Crystals with the rock-salt structure, computed Poisson's ratio and density of states at the Fermi level

The table below lists the Poisson's ratio and density of states at the Fermi level of 8 crystals with the rock-salt structure, calculated with r2SCAN in the unnamed code.

| crystal | Poisson's ratio | DOS at the Fermi level (states/eV per atom) |
|---|---|---|
| ScAs | 0.2260 | 0.108 |
| VSi | 0.4139 | 0.917 |
| TaC | 0.2232 | 0.313 |
| TiC | 0.2050 | 0.133 |
| AlP | 0.2872 | 0.299 |
| ScSb | 0.2569 | 0.146 |
| VN | 0.2782 | 0.867 |
| ScP | 0.2210 | 0.105 |

VSi shows the highest Poisson's ratio, 0.4139, whereas TiC shows the lowest, 0.2050. There is a general tendency for the density of states at the Fermi level to be higher in crystals whose Poisson's ratio is higher. The tendency does not hold for ScSb and TaC. Although the Poisson's ratio of ScSb is higher (0.2569, compared with 0.2232), its density of states at the Fermi level of 0.146 states/eV per atom is lower than the 0.313 states/eV per atom of TaC. Along ScP 0.2210, ScAs 0.2260, ScSb 0.2569, where a single element moves down its group, each step brings a larger value of the Poisson's ratio.